## Values of band gap and effective hole mass for crystals that contain chlorine

Each of the 8 crystals that contain chlorine below is given with its band gap and effective hole mass. These were calculated with r2SCAN+D4 in VASP 6.6.1.

```
crystal,structure,band gap (eV),hole mass (mₑ)
KCl,rock salt,5.9,1.7
K4BrCl3,Im-3m,5.5,1.2
K4ICl3,Pm-3m,5.2,1.3
Bi4SeS3Cl4,Pm,2.1,0.9
BiSeCl,Pnma,2.0,1.3
Ag2ICl,P4mm,1.8,0.8
Cu2ICl,P4mm,1.4,0.9
BiCl,C2/m,0.7,0.3
```

Crystals with a larger band gap mostly have a larger effective hole mass too. An exception is K4BrCl3. It has a larger band gap than BiSeCl (5.5 eV and 2.0 eV), yet a smaller effective hole mass (1.2 mₑ and 1.3 mₑ).

The band gap ranges from 0.7 eV for BiCl to 5.9 eV for KCl. Of these crystals, 3 contain potassium. Their mean band gap is 5.5 eV, against 1.6 eV for the others.